## Crystals of space group P2/m: calculated band gaps

Using r2SCAN+D3(BJ) within VASP 6.6.1, we calculated the band gaps of 12 crystals of space group P2/m. The results are collected in the table. All calculations were performed on structures previously relaxed at the PBE+D3(BJ) level. The mean atomic mass requires no calculation and is obtained from the chemical formula.

| crystal | band gap (eV) | mean atomic mass (u) |
|---|---|---|
| SnPb3I8 | 2.334 | 146 |
| Bi4Te3Se3 | 0.415 | 146 |
| BiSbTe3 | 0.219 | 143 |
| Bi4Sb4Te5Se7 | 0.000 | 126 |
| Sb4Te3Se3 | 0.000 | 111 |
| Sn2TeSe2S | 0.000 | 93 |
| Ga4Te3Se3 | 0.000 | 90 |
| Al4Te3Se3 | 0.000 | 73 |
| GeSnSe2S2 | 0.490 | 69 |
| GeSnS4 | 1.089 | 53 |
| SiSnS4 | 0.905 | 46 |
| GaAgH4O4 | 1.345 | 25 |

Crystals that contain tellurium, 7 in number, show a mean band gap of 0.091 eV, whereas the others show a mean of 1.233 eV. No consistent trend connects the band gap with the mean atomic mass in the present data.

It should be borne in mind that such calculations do not indicate whether every crystal listed can be made. Some are known only on paper.